**Films with (100) faces that contain sulfur: calculated ionisation energy and electron affinity**

We used CP2K 2026.2 with rev-vdW-DF2 to calculate the ionisation energy and electron affinity of 6 films with (100) faces that contain sulfur, and the table summarizes what came out. Each structure was first relaxed with PBEsol, and these calculations started from the result.

| crystal | crystal structure | film | ionisation energy (eV) | electron affinity (eV) |
|---|---|---|---|---|
| CsCSN(100) | Pnma | 4.0 Å | 5.67 | 1.758 |
| BaCu2S2(100) | I4/mmm | 5.8 Å | 3.71 | 3.683 |
| Ti2SeS(100) | Imm2 | 6.6 Å | 4.07 | 4.007 |
| ZnCd2SeS2(100) | I-4m2 | 6.1 Å | 5.71 | 4.188 |
| Cd5TeSe2S2(100) | Imm2 | 8.6 Å | 5.82 | 4.325 |
| GaInS2(100) | Pmn2_1 | 7.5 Å | 5.88 | 4.548 |

GaInS2(100) stands out with the highest ionisation energy, 5.88 eV, whereas the lowest value, 3.71 eV, is found for BaCu2S2(100). On the whole, crystals with a larger electron affinity also tend to have a higher ionisation energy, although the trend is not without exceptions. BaCu2S2(100) and CsCSN(100) go against this tendency: with an electron affinity of 3.683 eV, BaCu2S2(100) exceeds CsCSN(100) (1.758 eV) in this respect, yet its ionisation energy, 3.71 eV, is lower than that of CsCSN(100), 5.67 eV.